The band gaps in this table belong to 10 crystals of space group R-3m that contain sulfur and result from calculations with LDA (VWN) in FLEUR. The crystal structures were relaxed with r2SCAN before these calculations. You do not need a calculation for the mean atomic mass, since the formula already gives it.

\begin{tabular}{lrr}
\hline
crystal & band gap (eV) & mean atomic mass (u) \\
\hline
CsLaS2 & 2.313 & 84.0 \\
YTlS2 & 1.362 & 89.4 \\
KPt2S3 & 1.132 & 87.6 \\
Pb2TeS & 0.509 & 143.5 \\
Pb2SeS & 0.283 & 131.4 \\
In2TeS & 0.000 & 97.3 \\
Ga2TeS & 0.000 & 74.8 \\
Hg2TeS & 0.000 & 140.2 \\
Sn2SeS & 0.000 & 87.1 \\
Ge2SeS & 0.000 & 64.1 \\
\hline
\end{tabular}

Compare KPt2S3 with Sn2SeS. Their mean atomic masses almost match, at 87.6 u and 87.1 u, while their band gaps differ clearly, at 1.132 eV and 0.000 eV. Knowing the mean atomic mass of a crystal here tells you little about its band gap. The mean band gap is 0.127 eV for the 4 crystals that contain tellurium and 0.848 eV for the rest.